**Lattice parameter a, elastic constant C13 and Poisson's ratio for crystals of space group I-4m2 that contain sulfur**

Below are lattice parameter a, elastic constant C13 and Poisson's ratio of 6 crystals of space group I-4m2 that contain sulfur. All values were calculated with PBE in VASP 6.6.1.

```
crystal     a (Å)  C13 (GPa)  Poisson's ratio
Mg5Se3S2    4.155       42.7             0.34
Cd3Se2S     4.324       41.8             0.35
MgCd4TeS4   4.282       42.9             0.35
ZnCd2S3     4.059       50.4             0.34
Zn5TeSe2S2  4.050       46.8             0.30
Zn4CdS5     3.906       54.9             0.31
```

Among the 3 crystals that contain zinc, the mean Poisson's ratio is 0.32. Among the others it is 0.35. The Poisson's ratio and the lattice parameter a tend to rise together: a higher Poisson's ratio mostly comes with a larger lattice parameter a. The trend fails for Zn4CdS5 against Zn5TeSe2S2. Poisson's ratio: 0.31 and 0.30. Lattice parameter a: 3.906 Å and 4.050 Å. So Zn4CdS5 has the higher Poisson's ratio, yet its lattice parameter a is smaller.